Calculations with VASP at the PBE level supply the density and formation energy of the 7 crystals of space group Pmn2_1 assembled in the table.

```
crystal    density (g/cm³)  formation energy (eV/atom)
Ca2Zr2SO5            4.213                      -3.021
Mn3O2F4              4.249                      -2.118
PbSO4                5.348                      -1.464
Ta2NbCrP4            8.637                      -0.793
HfPtSi2             11.382                      -0.617
RuAsP                7.199                      -0.498
ScVGe2               5.958                      -0.443
```

Ca2Zr2SO5 has the lowest formation energy in the table, -3.021 eV/atom, whereas that of ScVGe2, -0.443 eV/atom, is the highest. Taken together, the entries show the formation energy growing with the density in most cases, so that a higher density mostly goes with a higher formation energy. A counterexample is provided by Ta2NbCrP4, whose density is higher than that of ScVGe2 (8.637 g/cm³ against 5.958 g/cm³) while its formation energy is lower (-0.793 eV/atom against -0.443 eV/atom). The 3 crystals that contain oxygen have a mean formation energy of -2.201 eV/atom, compared with -0.588 eV/atom for the remainder.